Crystals that contain selenium: density of states near the Fermi level and maximum atomic spin moment

The table lists the density of states near the Fermi level and maximum atomic spin moment of 7 crystals that contain selenium. All values were calculated with WC in FLEUR MaX-R8.1. Before these calculations, all structures had been relaxed with PBE.

\begin{tabular}{lrrr}
\hline
crystal & structure & DOS within 0.2 eV of the Fermi level (states/eV per atom) & max. spin moment of an atom (μB) \\
\hline
MnCrSe2 & P4/mmm & 0.5 & 4.2 \\
CrSe & NiAs type & 0.6 & 3.5 \\
CrSe & wurtzite & 0.7 & 3.5 \\
VSe & NiAs type & 0.8 & 1.8 \\
PtMoSe4 & Cmmm & 0.8 & 0.5 \\
VMoSe4 & Cmmm & 0.9 & 0.4 \\
HoSe & rock salt & 8.5 & 3.4 \\
\hline
\end{tabular}

The density of states near the Fermi level of HoSe is the highest in this set, at 8.5 states/eV per atom. At the other end, MnCrSe2 has a density of states near the Fermi level of 0.5 states/eV per atom. Maximum atomic spin moment and density of states near the Fermi level tend to move in opposite directions. Where the maximum atomic spin moment is larger, the density of states near the Fermi level is usually lower. An example against the trend is HoSe. Its maximum atomic spin moment of 3.4 μB exceeds the 0.5 μB of PtMoSe4. Its density of states near the Fermi level of 8.5 states/eV per atom is nonetheless higher than that of PtMoSe4, which is 0.8 states/eV per atom.